**Computed mean nearest-neighbour distance and density for crystals that contain sodium**

For 10 crystals that contain sodium, we calculated the mean nearest-neighbour distance and density with PET-OMAD-S, using UPET 0.3.1. The results are collected in the table below.

```
crystal	structure	mean nearest-neighbour distance (Å)	density (g/cm³)
KNaO	half-Heusler	2.598	2.402
KNa3O2	Pn-3m	2.513	2.380
NaLiAl2Se4	C222_1	2.454	3.305
Na2CaSnO4	C2/m	2.197	4.375
KNaBr2	P4/mmm	3.145	2.959
KNa	CsCl type	4.083	0.984
NaZnSiHO4	P2_12_12_1	1.603	3.254
Na2Se	Pn-3m	2.701	1.711
Na2ICl	P4/mmm	3.025	3.078
NaTaO3	P4/mbm	2.085	7.024
```

Crystals with a higher density tend to have a smaller mean nearest-neighbour distance, though not necessarily without exceptions. One exception is given by Na2ICl and KNa3O2: the density is higher for Na2ICl (3.078 g/cm³) than for KNa3O2 (2.380 g/cm³), while the mean nearest-neighbour distance is larger for Na2ICl (3.025 Å) than for KNa3O2 (2.513 Å). Na2CaSnO4 and NaZnSiHO4 form a further exception. At 4.375 g/cm³, Na2CaSnO4 has a higher density than NaZnSiHO4, which reaches 3.254 g/cm³. Its mean nearest-neighbour distance, however, is larger than that of NaZnSiHO4, with 2.197 Å against 1.603 Å. KNa has the largest mean nearest-neighbour distance in the table, at 4.083 Å, and NaZnSiHO4 has the smallest mean nearest-neighbour distance, at 1.603 Å.